# Crystals that contain rubidium compared by band gaps

For 14 crystals that contain rubidium, the band gaps were calculated with LAK, using VASP, and the results are collected in the following table. These calculations start from structures that had already been relaxed with PBEsol. It should be kept in mind that the mean atomic mass is determined by the formula, not by the calculations.

| crystal | mean atomic mass (u) | band gap (eV) |
|---|---|---|
| Cs2Rb2Au7Sn2 (R3m) | 157.9 | 0.000 |
| Rb2CuBr2Cl2 (Cmce) | 66.5 | 0.974 |
| CsRb5Au2Ge8 (Pmm2) | 96.0 | 1.071 |
| CsRb3Se6 (Cm) | 86.3 | 1.213 |
| Rb6CuAuO2 (P-6m2) | 80.5 | 1.222 |
| Rb2SrSnIBr5 (Pmmm) | 90.4 | 1.567 |
| Rb2PbO3 (Cmcm) | 71.0 | 1.836 |
| CsRbSCl6 (P4/nmm) | 51.5 | 2.369 |
| Rb8GeSnS8 (F-43m) | 62.9 | 2.675 |
| RbNbO3 (Amm2) | 45.3 | 2.736 |
| RbKI2O8 (R-3m) | 42.2 | 3.096 |
| Rb2IBrO6 (Cm) | 47.4 | 3.236 |
| RbNaMgF4 (P4/mmm) | 29.8 | 5.594 |
| CsRbHfF6 (P3m1) | 56.8 | 8.073 |

Within this set, the largest band gap belongs to CsRbHfF6 (8.073 eV), while the smallest band gap is found for Cs2Rb2Au7Sn2 (0.000 eV). The table shows a broad inverse tendency: where the mean atomic mass is higher, the band gap is usually smaller. Rb2SrSnIBr5 departs from this tendency. Its mean atomic mass is higher than that of Rb2CuBr2Cl2 (90.4 u against 66.5 u), yet its band gap is larger (1.567 eV against 0.974 eV).